**On the reflectance at 589 nm, extinction coefficient at 193 nm and mean nearest-neighbour distance of crystals of two elements**

The following table holds calculated reflectance at 589 nm, extinction coefficient at 193 nm and mean nearest-neighbour distance for 7 crystals of two elements. The calculations used r2SCAN and were run in VASP 6.6.1.

```
crystal,reflectance at 589 nm (%),extinction coefficient at 193 nm,mean nearest-neighbour distance (Å)
Cu5Sn (R32),68.21,1.90,2.606
InTe (I4/mcm),42.82,2.17,3.025
Ni3Pt (Cu3Au type),69.36,1.66,2.563
SnSe2 (Pbcn),37.12,1.91,2.602
Al2Te3 (I4_1md),22.35,2.26,2.607
CdO (rock salt),19.82,0.68,2.362
WO2 (Pbca),28.77,1.07,2.000
```

On the whole, a higher extinction coefficient at 193 nm goes with a larger mean nearest-neighbour distance. SnSe2 and Cu5Sn go against this tendency: SnSe2 has the higher extinction coefficient at 193 nm of the two (1.91 against 1.90), yet its mean nearest-neighbour distance, 2.602 Å, is smaller than that of Cu5Sn, 2.606 Å. The largest mean nearest-neighbour distance in the table belongs to InTe, the smallest mean nearest-neighbour distance to WO2.